We calculate the band gaps of 9 crystals that contain caesium with PBE, using CP2K, and collect the results in the table below. The column for the mean atomic mass follows from each formula and needs no calculation.

<table>
<tr><th>crystal</th><th>structure</th><th>band gap (eV)</th><th>mean atomic mass (u)</th></tr>
<tr><td>CsTi2P2</td><td>I4/mmm</td><td>0.00</td><td>58.1</td></tr>
<tr><td>Cs6InAs3</td><td>P2_1/m</td><td>0.51</td><td>113.7</td></tr>
<tr><td>CsTe2O6</td><td>R-3m</td><td>0.29</td><td>53.8</td></tr>
<tr><td>CsMn2P2</td><td>I4/mmm</td><td>0.00</td><td>60.9</td></tr>
<tr><td>Cs2AgF4</td><td>I4/mmm</td><td>0.00</td><td>64.2</td></tr>
<tr><td>Cs4NbGaBr12</td><td>R-3m</td><td>0.30</td><td>91.8</td></tr>
<tr><td>Cs4I3Br</td><td>Im-3m</td><td>3.73</td><td>124.0</td></tr>
<tr><td>CsV2P2</td><td>I4/mmm</td><td>0.00</td><td>59.3</td></tr>
<tr><td>CsKPtC2</td><td>P3m1</td><td>1.11</td><td>78.2</td></tr>
</table>

In most cases a higher mean atomic mass comes with a larger band gap. A comparison of CsMn2P2 and CsTe2O6 runs against this tendency. CsMn2P2 has the higher mean atomic mass of the two (60.9 u against 53.8 u), while its band gap (0.00 eV) is smaller than that of CsTe2O6 (0.29 eV).